## Calculated band gap, formation energy, density and volume per atom of crystals of space group P31m

The table lists the band gap, formation energy, density and volume per atom of 10 crystals of space group P31m, calculated with PBE in VASP 6.6.1.

| crystal | band gap (eV) | formation energy (eV/atom) | density (g/cm³) | volume per atom (Å³) |
|---|---|---|---|---|
| Ca3Zn6Bi2As3P | 0.0 | -0.51 | 5.65 | 23.3 |
| PdReAs | 0.0 | 0.36 | 13.14 | 15.5 |
| Al5GaP6 | 1.7 | -0.59 | 2.59 | 20.9 |
| AlIn5N6 | 0.2 | -0.14 | 6.31 | 15.0 |
| Si6GeC5 | 1.5 | 0.00 | 3.49 | 11.9 |
| NiCu3Pt2Ir3 | 0.0 | 0.04 | 16.36 | 13.7 |
| TaNb2Si9C12 | 0.0 | -0.04 | 4.60 | 11.5 |
| Al5GaAs6 | 1.3 | -0.46 | 3.84 | 23.6 |
| TaSi5C6 | 0.0 | -0.05 | 4.91 | 11.1 |
| Al5GaSb6 | 0.7 | -0.16 | 4.28 | 30.2 |

In the series Al5GaP6 1.7 eV, Al5GaAs6 1.3 eV, Al5GaSb6 0.7 eV, where one element moves down its group of the periodic table, the band gap falls at each step. Where the band gap is larger, the density is usually lower. Take AlIn5N6 and TaNb2Si9C12. The band gap of AlIn5N6 is larger, 0.2 eV against 0.0 eV, but its density, 6.31 g/cm³, is higher than that of TaNb2Si9C12, 4.60 g/cm³. Calculations with PBE generally yield band gaps smaller than those found in experiment. PBE usually gives volumes slightly larger than measured, and therefore densities slightly too low. Whether all of these crystals can be prepared is not shown by such calculations, and several exist only in theory.